Calculated values of the elastic constant C13 and volume per atom are presented for 13 crystals that contain gallium. The calculations were carried out with SevenNet at the SevenNet-l3i5 level.

```
crystal             C13 (GPa)  volume per atom (Å³)
GaBiO4 (P3_121)            10                17.116
AlGa4InSb6 (P3m1)          19                31.074
Ga3In4As7 (R3m)            32                27.140
GaInBi2 (P-4m2)            32                36.544
GaIn2Te2Se (P3m1)          32                27.991
LaAlGa2S6 (P4/mmm)         58                21.225
GaAgO2 (R-3m)              81                12.553
Mn3GaCo3Pb (P4mm)          82                13.261
ScGa3Cu4O8 (P-3m1)        110                11.769
YGaRu3Bi (P-6m2)          115                19.217
Lu3GaO6 (R-3)             120                12.917
TiGaCu6 (P4/mmm)          132                12.827
NbGaC2 (P6_3mc)           169                13.164
```

On the whole, the data show an inverse tendency, with a smaller volume per atom mostly found alongside a higher elastic constant C13. NbGaC2 and ScGa3Cu4O8 run counter to this tendency. The elastic constant C13 of NbGaC2 (169 GPa) exceeds that of ScGa3Cu4O8 (110 GPa), whereas the volume per atom of NbGaC2 (13.164 Å³) is larger than that of ScGa3Cu4O8 (11.769 Å³).

Averaged over the 4 crystals that contain indium, the volume per atom is 30.687 Å³. For the other crystals the mean is 14.894 Å³. The volume per atom is largest for GaInBi2, at 36.544 Å³, and smallest for ScGa3Cu4O8, at 11.769 Å³.

These calculations give no indication of whether each crystal can be synthesised, and some of them have so far been proposed only on paper.